The following table gives calculated values of volume per atom, lattice parameter c and band gap for 9 crystals of space group Cmmm that contain oxygen. The calculations were carried out in SIESTA at the AM05 level. Unlike the other columns, the mean atomic mass was not calculated but derived from the formula of each crystal.

| crystal | mean atomic mass (u) | volume per atom (Å³) | c (Å) | band gap (eV) |
|---|---|---|---|---|
| NbSeO | 62.63 | 16.420 | 3.22 | 0.00 |
| Ta2O5 | 63.13 | 13.766 | 3.86 | 1.99 |
| TaNbO4 | 56.31 | 11.680 | 2.87 | 0.00 |
| TiSnO4 | 38.43 | 11.481 | 3.10 | 1.51 |
| V2O5 | 25.98 | 11.349 | 3.61 | 0.00 |
| ZrGeO4 | 37.98 | 11.319 | 3.08 | 1.12 |
| ZrSiO4 | 30.55 | 10.340 | 2.97 | 1.26 |
| HfSiO4 | 45.10 | 10.153 | 2.95 | 1.70 |
| TiSiO4 | 23.32 | 9.166 | 2.79 | 1.01 |

The lattice parameter c and the volume per atom broadly rise together: crystals whose lattice parameter c is larger usually also have a larger volume per atom. An exception to the trend appears when ZrGeO4 is compared with TaNbO4. The lattice parameter c of ZrGeO4, 3.08 Å, is larger than that of TaNbO4, 2.87 Å, and still its volume per atom is smaller, 11.319 Å³ against 11.680 Å³.